A table of sulfur vacancies with their outward shift of the neighbours and gap between filled and empty levels

The table below lists the outward shift of the neighbours and gap between filled and empty levels of 13 sulfur vacancies, all calculated with r2SCAN in the unnamed plane-wave code.

| crystal | crystal structure | defect | mean outward shift of neighbours (Å) | gap between filled and empty levels (eV) |
|---|---|---|---|---|
| Zn2CdTe2S | Cm | S vacancy, cell of 35 atoms | 0.00 | 1.507 |
| Zn7TeSe2S4 | R3m | S vacancy (site 3 of 4), cell of 41 atoms | -0.20 | 0.466 |
| TaCr3Ag2S8 | R-3m | S vacancy (next to 1 Ag and 3 Cr), cell of 27 atoms | -0.41 | 0.588 |
| La4MgS6O | P6_3mc | S vacancy (5-fold site), cell of 23 atoms | -0.04 | 1.031 |
| Be4Se3S | P-43m | S vacancy, cell of 63 atoms | -0.08 | 2.188 |
| Pb6Te2Se3S | P3m1 | S vacancy, cell of 47 atoms | -0.05 | 0.196 |
| NbIr2BiS8 | – | S vacancy (site 5 of 8), sheet, cell of 35 atoms | -0.09 | 0.049 |
| Al2S3 | Cc | S vacancy (site 1 of 3), cell of 29 atoms | 0.07 | 3.217 |
| Zn5Se2S3 | R3m | S vacancy (site 1 of 3), cell of 29 atoms | -0.08 | 2.083 |
| Zr2Sn2SeS7 | Cm | S vacancy (site 3 of 5), cell of 23 atoms | 0.10 | 0.573 |
| Zn3Cd2Te2S3 | R3m | S vacancy (site 2 of 3), cell of 29 atoms | -0.33 | 0.854 |
| TiS3 | – | S vacancy (4-fold site), sheet, cell of 31 atoms | 0.14 | 0.000 |
| Zn2CdHgS4 | Cm | S vacancy (next to 3 Cd and 1 Zn), +1% biaxial strain in the (10-10) plane, cell of 31 atoms | -0.25 | 1.471 |

The outward shift of the neighbours ranges from -0.41 Å for the S vacancy in TaCr3Ag2S8 up to 0.14 Å for the S vacancy in TiS3. There is no obvious tendency linking outward shift of the neighbours and gap between filled and empty levels among these crystals.